Crystals with the half-Heusler structure: calculated lattice parameter a, minimum optical phonon frequency and isotopically pure lattice thermal conductivity at 300 K

This table gives the lattice parameter a, minimum optical phonon frequency and isotopically pure lattice thermal conductivity at 300 K of 7 crystals with the half-Heusler structure, as obtained from PET-OMat-S+D3(BJ) calculations carried out in UPET 0.3.1. The mean atomic mass in the table is not a result of the calculations. It follows directly from the chemical formula.

```
crystal   a (Å)  min. optical phonon at Γ (cm⁻¹)  lattice thermal conductivity at 300 K, single isotopes (W/(m K))  mean atomic mass (u)
TiCoBi   5.9566                           214.64                                                                33                   105
TaFeSb   5.8933                           184.10                                                                28                   120
TiCoAs   5.5393                           261.72                                                                32                    61
LiCdP    6.0254                           219.89                                                                 7                    50
TiPdGe   5.8917                           214.61                                                                30                    76
LiMgP    5.9004                           322.11                                                                12                    21
LiZnP    5.6399                           247.69                                                                13                    34
```

The highest minimum optical phonon frequency in the table belongs to LiMgP, with 322.11 cm⁻¹, and the lowest minimum optical phonon frequency to TaFeSb, with 184.10 cm⁻¹. In most cases, a higher minimum optical phonon frequency goes together with a lower mean atomic mass. The trend does not hold for TiCoBi and TiPdGe. Although TiCoBi has the higher minimum optical phonon frequency of the two (214.64 cm⁻¹ against 214.61 cm⁻¹), its mean atomic mass is higher than that of TiPdGe (105 u against 76 u).